Table of band gaps for crystals of space group Pm

This table gives calculated values of the band gaps for 13 crystals of space group Pm, obtained with HSEsol in VASP. Structural relaxation preceded the calculations and was done with PBEsol. The mean atomic mass is obtained from the formula alone and is not an outcome of the calculations.

\begin{tabular}{lrr}
\hline
crystal & band gap (eV) & mean atomic mass (u) \\
\hline
AlGaIn2Sb2As2 & 0.573 & 90.0 \\
Ga6In6Sb2AsP9 & 0.833 & 71.0 \\
Al4Ga4Sb3As5 & 0.891 & 70.4 \\
Al2In2As3P & 1.729 & 67.4 \\
LaLu4Y3O12 & 6.159 & 64.9 \\
Ga6SbAsP4 & 1.278 & 61.6 \\
MgZn5Se3S3 & 2.681 & 57.0 \\
Al4Ga4As5P3 & 1.813 & 53.4 \\
BaTiO3 & 3.409 & 46.6 \\
ZrHfGe2O8 & 5.489 & 45.2 \\
Al2GaInN4 & 2.855 & 36.8 \\
ScAl4Ga2InO12 & 4.653 & 30.0 \\
Si3Ge3N8 & 4.818 & 29.6 \\
\hline
\end{tabular}

Of the crystals listed, LaLu4Y3O12 has the largest band gap, 6.159 eV, and AlGaIn2Sb2As2 has the smallest, 0.573 eV. There is a general tendency for the mean atomic mass to be lower where the band gap is larger.

Compare LaLu4Y3O12 (band gap 6.159 eV, mean atomic mass 64.9 u) with Al2GaInN4 (band gap 2.855 eV, mean atomic mass 36.8 u). The band gap is larger for LaLu4Y3O12, but the mean atomic mass is higher, contrary to the tendency. Among the 6 crystals that contain arsenic, the band gap averages 1.186 eV, and among the others it averages 4.295 eV.